Calculations with PBEsol in SIESTA 5.4.2 gave the shear modulus, mean nearest-neighbour distance and elastic constant C11 of 8 crystals that contain bismuth. The table shows the results. The formula alone gives the mean atomic mass. No calculation is needed for it.

```
crystal,shear modulus (GPa),mean atomic mass (u),mean nearest-neighbour distance (Å),C11 (GPa)
Li2MgBi (P4/mmm),28.6,62,3.08,82.9
GaBiO3 (P6_3/mmc),42.1,65,2.03,173.8
Na3BiSe4 (I-43m),8.4,74,2.82,32.3
CuBiO2 (R-3m),17.8,76,1.96,133.9
AlIn3Bi2P2 (R3m),17.4,106,2.66,71.9
GaInBiSb (R3m),19.2,129,2.77,68.1
AlInBi2 (P-4m2),17.5,140,2.81,65.8
PtBi2 (Pa-3),31.0,204,2.80,153.7
```

Of all crystals here, GaBiO3 has the highest elastic constant C11, with 173.8 GPa. At the other end is Na3BiSe4, with 32.3 GPa. There is a trend between the elastic constant C11 and the shear modulus. Crystals with a higher elastic constant C11 mostly show a higher shear modulus. CuBiO2 and Li2MgBi go against this trend. CuBiO2 has the higher elastic constant C11 of the two, 133.9 GPa against 82.9 GPa. Yet its shear modulus is lower: 17.8 GPa against 28.6 GPa. We can split the table in two. The 3 crystals that contain indium average 68.6 GPa in elastic constant C11. The others average 115.3 GPa.